# Point defects in crystals that contain magnesium compared by defect formation energy, outward shift of the neighbours, density of states near the Fermi level and maximum shift of a host atom

Calculations with PBEsol in VASP 6.6.1 provided the defect formation energy, outward shift of the neighbours, density of states near the Fermi level and maximum shift of a host atom of 7 point defects in crystals that contain magnesium, which are summarized in the table below.

```
crystal,crystal structure,defect,defect formation energy (eV),mean outward shift of neighbours (Å),DOS within 0.4 eV of the Fermi level (states/eV per atom),max. shift of a host atom (Å)
MgPd,CsCl type,"Mg-on-Pd antisite, cell of 32 atoms",0.029,0.10,0.37,0.10
MgCu,P4mm,"Mg-on-Cu antisite (13-fold site), cell of 24 atoms",0.305,0.08,0.31,0.13
Mg4InSb,R-3m,"Mg-on-In antisite, cell of 24 atoms",1.364,0.02,0.28,0.03
Mg,hcp,"Mg vacancy, cell of 35 atoms",0.899,-0.02,0.41,0.03
MgBC,P-6m2,"C-on-B antisite, cell of 36 atoms",2.295,-0.07,0.17,0.09
MgAgSb,I-4m2,"Mg vacancy, +1.2% biaxial strain in the (001) plane, cell of 23 atoms",1.005,-0.07,0.22,0.07
LaMg4Si3,P4/mmm,"Si vacancy (9-fold site), cell of 31 atoms",1.571,-0.33,0.35,0.33
```

There is a general tendency for the outward shift of the neighbours to be smaller in crystals whose defect formation energy is higher. An exception is found in the Mg-on-In antisite in Mg4InSb and the Mg vacancy in Mg. The defect formation energy is 1.364 eV for the Mg-on-In antisite in Mg4InSb and 0.899 eV for the Mg vacancy in Mg, so the Mg-on-In antisite in Mg4InSb has the higher defect formation energy, while its outward shift of the neighbours, 0.02 Å, is larger than that of the Mg vacancy in Mg, −0.02 Å. At the upper end of the outward shift of the neighbours column stands the Mg-on-Pd antisite in MgPd with 0.10 Å. At the lower end stands the Si vacancy in LaMg4Si3 with −0.33 Å. Defect energies here refer to neutral defects and to exchange of atoms with the pure elements.